Computed formation energy, density and mean nearest-neighbour distance for crystals that contain nitrogen

The following table gives formation energy, density and mean nearest-neighbour distance for 12 crystals that contain nitrogen. The values were obtained with PBEsol, as implemented in CP2K 2026.2. Unlike the other columns, the mean atomic mass requires no calculation beyond the formula.

```
crystal	formation energy (eV/atom)	density (g/cm³)	mean nearest-neighbour distance (Å)	mean atomic mass (u)
Na6PN (P-6m2)	0.04	1.9	2.6418	22.9
SiGeN2O (Cm)	-1.12	3.7	1.7221	28.9
Al2AsN (Cm)	-0.62	3.7	2.0934	35.7
Ga4PN3 (Pm)	-0.34	5.4	2.0090	44.0
AlGaAsN (P1)	-0.29	4.6	2.0728	46.4
ZnGa2SnN4 (I-42m)	-0.30	6.2	1.9958	47.4
HfTiN2 (Cm)	-2.03	10.1	2.1460	63.6
Ca2AuN (Cmcm)	-0.84	6.2	2.5077	72.8
AlIn3Sb2N2 (Pmm2)	0.05	5.9	2.2840	80.4
Ta2NbN3 (R32)	-1.46	12.9	2.2061	82.8
WN (rock salt)	-0.01	16.5	2.1503	98.9
La3InN (Pm-3m)	-0.92	6.8	2.7652	109.1
```

In this set, Na6PN has the lowest density, 1.9 g/cm³, and WN the highest, 16.5 g/cm³. As a tendency, the mean atomic mass is higher for the crystals with a higher density. The tendency fails for HfTiN2 and AlIn3Sb2N2. Although HfTiN2 has the higher density, 10.1 g/cm³ against 5.9 g/cm³, its mean atomic mass of 63.6 u is lower than the 80.4 u of AlIn3Sb2N2. Because its volume per atom of 22.4 Å³ exceeds the 10.4 Å³ of HfTiN2, AlIn3Sb2N2 has the lower density, although its atoms are heavier on average.